Crystals of space group P4/mmm and their calculated transverse speed of sound, shear modulus, bulk modulus and mean nearest-neighbour distance

For 15 crystals of space group P4/mmm, the table gives the transverse speed of sound, shear modulus, bulk modulus and mean nearest-neighbour distance. These are calculated values, obtained with PET-OMAD-S in UPET.

```
crystal    transverse speed of sound (km/s)  shear modulus (GPa)  bulk modulus (GPa)  mean nearest-neighbour distance (Å)
Cs2HF                                 1.460                  9.1               18.02                                3.014
PbBi                                  0.904                  9.3               49.86                                3.489
CsBi                                  1.563                 18.2               22.49                                3.528
BaSrBi6                               1.400                 19.0               45.83                                3.520
HgPbTeS                               1.485                 19.3               50.50                                2.911
SnPbSe2                               1.737                 22.1               46.87                                3.015
GeSnTeSe                              1.967                 24.1               55.02                                2.951
Ca6BiPCl6                             2.849                 24.1               37.67                                2.825
Li2MgBi                               2.371                 28.1               30.79                                3.064
Sr2CaBiN                              2.665                 39.7               47.11                                2.719
Al2NiCu                               2.845                 48.3              136.82                                2.499
PdPt                                  1.813                 55.8              237.74                                2.748
WSO2                                  3.951                 95.1              176.72                                2.009
Be2PtRu                               2.853                 98.3              216.18                                2.401
TaNbRh6                               3.377                148.6              258.54                                2.716
```

In most of the table, the mean nearest-neighbour distance falls as the shear modulus rises, so that a higher shear modulus tends to come with a smaller mean nearest-neighbour distance. Li2MgBi and HgPbTeS go against this. Although Li2MgBi has the higher shear modulus of the two (28.1 GPa and 19.3 GPa), its mean nearest-neighbour distance of 3.064 Å is larger than the 2.911 Å of HgPbTeS.